# Band gap, lattice parameter c and density for a set of crystals with the wurtzite structure

The following values of band gap, lattice parameter c and density were calculated for 18 crystals with the wurtzite structure with r2SCAN, using GPAW.

| crystal | band gap (eV) | c (Å) | density (g/cm³) |
|---|---|---|---|
| TaN | 0.00 | 6.079 | 12.50 |
| WAs | 0.00 | 8.665 | 12.25 |
| WP | 0.00 | 8.085 | 10.87 |
| PtS | 0.00 | 6.822 | 9.99 |
| HgTe | 0.00 | 7.629 | 7.65 |
| PdTe | 0.00 | 7.704 | 7.43 |
| NbN | 0.00 | 5.985 | 6.81 |
| SnC | 1.23 | 5.825 | 6.80 |
| InAs | 0.15 | 7.077 | 5.54 |
| CdSe | 1.09 | 7.071 | 5.53 |
| CuBr | 0.89 | 6.611 | 5.20 |
| AgBr | 1.53 | 7.130 | 5.09 |
| BeTe | 2.58 | 6.586 | 5.01 |
| ZrS | 0.00 | 7.992 | 4.70 |
| SiSn | 0.46 | 6.991 | 4.49 |
| ZnS | 2.81 | 6.232 | 4.16 |
| MgSe | 3.36 | 6.815 | 3.26 |
| AlP | 2.31 | 6.356 | 2.34 |

Across the table, the density generally falls as the band gap rises. The tendency does not hold for SnC and ZrS. The band gap of SnC is larger, 1.23 eV against 0.00 eV, but its density, 6.80 g/cm³, is higher than that of ZrS, 4.70 g/cm³. AgBr and SiSn form a further exception: AgBr has the larger band gap (1.53 eV against 0.46 eV), yet its density is higher than that of SiSn (5.09 g/cm³ against 4.49 g/cm³).